The following values of formation energy and density of states near the Fermi level were obtained from PBE calculations in Quantum ESPRESSO for 10 crystals of space group Cm that contain tin. The mean atomic mass is given by the formula of each crystal and does not come from the calculations.

| crystal | mean atomic mass (u) | formation energy (eV/atom) | DOS within 0.2 eV of the Fermi level (states/eV per atom) |
|---|---|---|---|
| Si2GeSnC2 | 45.26 | 0.33 | 0.1 |
| Si3Ge2SnC2 | 46.53 | 0.22 | 0.3 |
| Si2Ge2SnC | 55.36 | 0.30 | 0.2 |
| Si4GeSn3 | 67.64 | 0.15 | 0.0 |
| GeSn2C | 80.52 | 0.56 | 0.1 |
| In3NiSn | 104.37 | 0.06 | 0.5 |
| In3CuSn | 105.34 | 0.08 | 0.4 |
| InAgSn | 113.80 | 0.06 | 0.4 |
| Ni3Sn2Bi2 | 118.78 | −0.08 | 0.5 |
| Sn5Sb | 119.22 | 0.03 | 0.5 |

- Averaged over the 5 crystals that contain germanium, the density of states near the Fermi level is 0.1 states/eV per atom. For the remaining crystals the mean is 0.5 states/eV per atom.
- Crystals with a higher density of states near the Fermi level tend to have a lower formation energy.
- One exception concerns Si2Ge2SnC and Si4GeSn3. The density of states near the Fermi level is higher for Si2Ge2SnC (0.2 states/eV per atom) than for Si4GeSn3 (0.0 states/eV per atom), while the formation energy of Si2Ge2SnC, at 0.30 eV/atom, is higher than that of Si4GeSn3, at 0.15 eV/atom.